## Crystals that contain bismuth: density and volume per atom

For 7 crystals that contain bismuth I calculated the density and volume per atom with PET-OMAD-S, using UPET, and collected the results in the table below. The mean atomic mass column needs no calculation at all, since the formula fixes it.

```
crystal,density (g/cm³),volume per atom (Å³),mean atomic mass (u)
Pb3BiN (Pm-3m),10.946,25.63,168.9
GaTlBi2 (P4/mmm),10.395,27.64,173.0
NaHf2BiO6 (P4/mmm),8.472,13.43,68.5
In3BiO6 (R3),7.941,13.58,64.9
VBi2AsO8 (I-4),7.346,12.66,56.0
Li2BiSbO4 (Pmma),6.482,13.08,51.1
Li2PbBiP (P4mm),6.436,23.79,92.2
```

- Looking down the columns, crystals with a larger volume per atom usually also show a higher mean atomic mass.
- In3BiO6 and NaHf2BiO6 go against the trend. The volume per atom is larger for In3BiO6 (13.58 Å³ versus 13.43 Å³), but the mean atomic mass of In3BiO6 (64.9 u) is lower than that of NaHf2BiO6 (68.5 u).
- The 4 crystals that contain oxygen have a mean volume per atom of 13.19 Å³, and the rest have a mean of 25.69 Å³.
- In this set, GaTlBi2 has the largest volume per atom, 27.64 Å³, and VBi2AsO8 the smallest, 12.66 Å³.

Bear in mind that some of these crystals exist only on paper, and calculations of this kind cannot tell whether all of them can be made.